Listed here are 10 point defects in crystals that contain gallium with their maximum gap near the Fermi level, change in volume per atom and distance to the site's neighbours. These are calculated values, obtained with r2SCAN+D4 in the unnamed code, not measurements.

| crystal | crystal structure | defect | max. gap near the Fermi level (eV) | change in volume (%) | mean distance to neighbours (Å) |
|---|---|---|---|---|---|
| Ga3AsP2 | Cm | Se-doped, cell of 36 atoms | 1.68 | 0.4 | 2.5296 |
| AgGaS2 | I-42d | 6.25% In | 1.55 | 0.9 | 2.4540 |
| GaN | zinc blende | F-doped, cell of 32 atoms | 1.41 | 1.6 | 2.2312 |
| Ga2S3 | Cc | Sb-doped, cell of 40 atoms | 1.26 | 2.0 | 2.5850 |
| Ga2Te5 | I4/m | 25% Zn | 1.09 | -2.8 | 2.6594 |
| AlGaCu2S4 | I-42m | As-doped, cell of 32 atoms | 1.00 | 1.1 | 2.3498 |
| GaSe | P-6m2 | Cu-doped, cell of 32 atoms | 0.82 | -1.9 | 2.3409 |
| AlGaIn2P4 | Pm | 25% Si | 0.59 | 2.5 | 2.5191 |
| GaInCuAgTe4 | I-4 | 12.5% Hg | 0.54 | 0.5 | 2.7939 |
| AlGaBAs3 | P3m1 | Zn-doped, cell of 54 atoms | 0.52 | -0.3 | 2.3754 |

Of the crystals listed, AlGaIn2P4 with 25% Si has the largest change in volume per atom, at 2.5 %, and Ga2Te5 with 25% Zn has the smallest change in volume per atom, at -2.8 %. Sorting the table by the maximum gap near the Fermi level leaves the change in volume per atom without any clear pattern.